Below are the change in volume per atom, substitution energy and distance to the site's neighbours of 18 point defects in crystals that contain sulfur. All values were calculated with rev-vdW-DF2 in VASP 6.6.1.

```
crystal     crystal structure                                                                defect  change in volume (%)  substitution energy (eV)  mean distance to neighbours (Å)
WMoTe2S2                 P3m1                                            Br-doped, cell of 24 atoms                  1.06                      1.00                             2.63
Pd2Se3S                  P2_1                                             I-doped, cell of 24 atoms                  2.08                      0.74                             2.73
HfSnS4                   P3m1                                            Cl-doped, cell of 24 atoms                 -0.45                     -0.09                             2.66
WMoS4                   P-6m2  Al-doped, +1.6% biaxial strain in the (0001) plane, cell of 24 atoms                 -0.84                      2.71                             2.41
WTeS                    P-6m2                                            Cl-doped, cell of 24 atoms                  1.05                      1.38                             2.56
Ga2SeS                    R3m                                            Cl-doped, cell of 28 atoms                 -0.01                      0.77                             2.54
As4SeS                   P3m1                                            Br-doped, cell of 36 atoms                  1.58                     -0.97                             2.92
TaMoS4                  P-6m2                                             I-doped, cell of 24 atoms                  1.55                      1.18                             2.76
ZrTiSeS3                 P3m1                                            Hf-doped, cell of 24 atoms                 -0.21                     -0.08                             2.53
HfS2                CdI2 type                                            Te-doped, cell of 27 atoms                  3.14                      1.56                             2.86
GeSb2S4                   R3m                                            Li-doped, cell of 28 atoms                 -1.19                     -1.31                             2.46
Mo2Te2SeS                P3m1                                            Bi-doped, cell of 24 atoms                  4.94                      3.65                             3.11
ZnPbS2                 P6_3mc                                            Bi-doped, cell of 32 atoms                 -0.75                      1.04                             2.66
TaWS4                   P-6m2                                             P-doped, cell of 24 atoms                  0.09                      2.18                             2.46
ZrHf2Se3S3               P3m1                                            Br-doped, cell of 36 atoms                  0.70                      0.33                             2.80
WMo3Te6S2               P-6m2                                            Cl-doped, cell of 36 atoms                  0.17                      0.68                             2.59
Sn3Se4S2                P-3m1                                             I-doped, cell of 36 atoms                  1.66                     -0.33                             3.07
NbWMo2S8                 Pmm2                                            Br-doped, cell of 24 atoms                  1.52                     -0.11                             2.62
```

The change in volume per atom and the distance to the site's neighbours tend to rise together: a larger change in volume per atom usually goes with a larger distance to the site's neighbours. An exception is Cl-doped WTeS, whose change in volume per atom of 1.05 % is larger than that of Cl-doped HfSnS4 (-0.45 %), while its distance to the site's neighbours, 2.56 Å, is smaller than that of Cl-doped HfSnS4, 2.66 Å.

P-doped TaWS4 and Bi-doped ZnPbS2 form another exception: P-doped TaWS4 has the larger change in volume per atom (0.09 % against -0.75 %), but its distance to the site's neighbours of 2.46 Å is smaller than the 2.66 Å of Bi-doped ZnPbS2. Grouping the crystals shows that the 6 which contain tungsten reach a mean distance to the site's neighbours of 2.54 Å, against 2.76 Å for the others. Bi-doped Mo2Te2SeS has the largest distance to the site's neighbours in the table, 3.11 Å, and Al-doped WMoS4 has the smallest, 2.41 Å.

The energies listed are for neutral defects, taking the pure elements as the source and sink of atoms.